Calculated volume per atom and Poisson's ratio of crystals of space group C2/c

Here we compare 12 crystals of space group C2/c in terms of their volume per atom and Poisson's ratio. The values were computed with PET-MAD-S 1.6, using UPET. The mean atomic mass is included for reference. It comes from the formula, not from the calculations. Calculations of this kind do not tell us whether all of these crystals can be made, and some of them exist only on paper.

```
crystal,volume per atom (Å³),Poisson's ratio,mean atomic mass (u)
Sn3TeSe2,29.2,0.2748,106.95
Ta3WC4,10.9,0.2687,96.84
Hf3NbN4,11.5,0.2652,85.55
HfZn3AlGa2,17.8,0.2654,77.29
CsReN2F2,19.4,0.3252,64.19
AlHgW2O8,11.6,0.2379,60.27
AlAgW2O8,11.2,0.3245,52.54
BaTiS4,28.0,0.3250,52.24
AlCuW2O8,10.4,0.3296,48.85
YScAlN3,11.6,0.2123,33.81
TiO2,16.1,0.3318,26.62
Na3ClF2,15.6,0.2502,23.74
```

In this set, no crystal exceeds TiO2 in Poisson's ratio (0.3318), and none falls below YScAlN3 (0.2123). In this table, the volume per atom and the Poisson's ratio show no clear relation to each other.